For each of 11 crystals that contain aluminium, the table shows the shear modulus, density, bulk modulus and transverse speed of sound. These are calculated values (PET-OMAD-S, UPET).

```
crystal       structure  shear modulus (GPa)  density (g/cm³)  bulk modulus (GPa)  transverse speed of sound (km/s)
Al2GaN3           P-3m1                177.5             5.29              265.48                               5.8
ScAl6GaN8            P1                 95.5             3.66              187.32                               5.1
Al3GaB2N6            Cm                 91.8             3.63              168.72                               5.0
Mg4AlInB12         Immm                 82.6             3.56              163.74                               4.8
ScAlInN3           C2/m                120.0             5.90              197.38                               4.5
Al2B4Sb2As3P         Cm                 56.8             4.67               93.47                               3.5
ScAl2In3N6           Cm                 61.0             5.41              150.68                               3.4
AlGa6As5N2           Cm                 46.6             5.36               79.92                               2.9
Al2GaBiAs2         P3m1                 26.2             5.21               54.03                               2.2
AlGaBiAs           Pmm2                 25.4             5.84               51.20                               2.1
AlIn2BSb4            Cm                 23.5             5.52               51.48                               2.1
```

There is a clear tendency here. Where the shear modulus is higher, the bulk modulus is usually higher too. AlGaBiAs and AlIn2BSb4 run the other way. The shear modulus of AlGaBiAs, at 25.4 GPa, is higher than the 23.5 GPa of AlIn2BSb4, yet the bulk modulus of AlGaBiAs is lower, at 51.20 GPa against 51.48 GPa. The 6 crystals that contain nitrogen have a mean shear modulus of 98.7 GPa, the rest one of 42.9 GPa.